## Computed mean nearest-neighbour distance and longitudinal speed of sound across a set of crystals of space group R3m

Using MACE, the mean nearest-neighbour distance and longitudinal speed of sound of the 8 crystals of space group R3m collected in this table were computed with MACE-MPA-0. Mean atomic masses were obtained from the formulas and are not outputs of the calculations.

```json
[
  {"crystal": "Li2Ga2CdSn", "mean nearest-neighbour distance (Å)": 2.73, "mean atomic mass (u)": 64.1, "longitudinal speed of sound (km/s)": 3.436},
  {"crystal": "LaCeZn17", "mean nearest-neighbour distance (Å)": 2.66, "mean atomic mass (u)": 73.2, "longitudinal speed of sound (km/s)": 4.418},
  {"crystal": "Mg4TeSe3", "mean nearest-neighbour distance (Å)": 2.62, "mean atomic mass (u)": 57.7, "longitudinal speed of sound (km/s)": 4.542},
  {"crystal": "HfTiNb2Si4", "mean nearest-neighbour distance (Å)": 2.56, "mean atomic mass (u)": 65.6, "longitudinal speed of sound (km/s)": 5.710},
  {"crystal": "AlGaSbP", "mean nearest-neighbour distance (Å)": 2.46, "mean atomic mass (u)": 62.4, "longitudinal speed of sound (km/s)": 5.011},
  {"crystal": "Sn4SeSO6", "mean nearest-neighbour distance (Å)": 2.22, "mean atomic mass (u)": 56.8, "longitudinal speed of sound (km/s)": 4.654},
  {"crystal": "ScZnInO4", "mean nearest-neighbour distance (Å)": 2.06, "mean atomic mass (u)": 41.3, "longitudinal speed of sound (km/s)": 6.202},
  {"crystal": "Zn2CdCu2O5", "mean nearest-neighbour distance (Å)": 2.01, "mean atomic mass (u)": 45.0, "longitudinal speed of sound (km/s)": 5.020}
]
```

With 6.202 km/s, ScZnInO4 shows the highest longitudinal speed of sound in the table, while the lowest longitudinal speed of sound, 3.436 km/s, belongs to Li2Ga2CdSn. Moving to entries with a larger mean nearest-neighbour distance, one usually finds that the longitudinal speed of sound is lower. An exception is HfTiNb2Si4: its mean nearest-neighbour distance (2.56 Å) is larger than that of Sn4SeSO6 (2.22 Å), yet its longitudinal speed of sound, 5.710 km/s, is higher than that of Sn4SeSO6 (4.654 km/s).

Whether each of these crystals can actually be made is not shown by such calculations. Some are known only on paper.